## Maximum zone-centre phonon frequency without LO shift, elastic constant C11 and mean nearest-neighbour distance of crystals that contain aluminium

Table 1 lists the maximum zone-centre phonon frequency without LO shift, elastic constant C11 and mean nearest-neighbour distance of 20 crystals that contain aluminium, calculated at the PET-OMat-S level with UPET.

| crystal | max. phonon at Γ, no LO shift (cm⁻¹) | C11 (GPa) | mean nearest-neighbour distance (Å) |
|---|---|---|---|
| AlGa4BN6 (P3m1) | 1097.57 | 199.99 | 1.849 |
| AlB2PN2 (P3m1) | 1040.45 | 306.59 | 1.657 |
| ScAl2GaN4 (R-3m) | 735.12 | 454.81 | 2.097 |
| GaAlN2 (P-4m2) | 672.33 | 367.46 | 1.922 |
| AlFeAsN (P3m1) | 648.84 | 87.80 | 2.048 |
| La2AlNiO6 (R-3) | 621.53 | 198.84 | 2.026 |
| HfAlSiC (R3m) | 559.39 | 256.83 | 2.316 |
| MgAl2GeC (P3m1) | 495.33 | 109.24 | 2.295 |
| AlFe3Ge (Pm-3m) | 476.34 | 241.18 | 2.351 |
| AlGa2In3P6 (P3m1) | 425.88 | 117.95 | 2.444 |
| YAl8Au4 (I4/mmm) | 400.62 | 179.71 | 2.708 |
| Al3Co (P6_3/mmc) | 384.81 | 207.73 | 2.441 |
| Al5CoRh4 (P4/m) | 378.37 | 306.73 | 2.546 |
| Al2RhMo (P4/mmm) | 376.41 | 293.61 | 2.663 |
| Al3Co (R-3m) | 369.50 | 167.32 | 2.545 |
| Al3NiCuRh (P4mm) | 353.96 | 209.53 | 2.547 |
| HfAl3Co4 (Im-3m) | 346.34 | 210.24 | 2.546 |
| Al6Co3AgIr2 (P-3m1) | 334.83 | 282.25 | 2.539 |
| Ta2AlCu (P4/mmm) | 316.89 | 285.90 | 2.778 |
| Al2Ga2PdGe (R3m) | 276.21 | 109.49 | 2.563 |

Among the crystals listed, the highest elastic constant C11 is found for ScAl2GaN4, at 454.81 GPa, while AlFeAsN has the lowest, at 87.80 GPa. Within this set, the elastic constant C11 shows no evident dependence on the maximum zone-centre phonon frequency without LO shift. A mean elastic constant C11 of 153.30 GPa is found for the 3 crystals that contain germanium, and one of 243.13 GPa for all others.

Calculations of this kind do not show whether all of these crystals can be made, and some of them exist only on paper.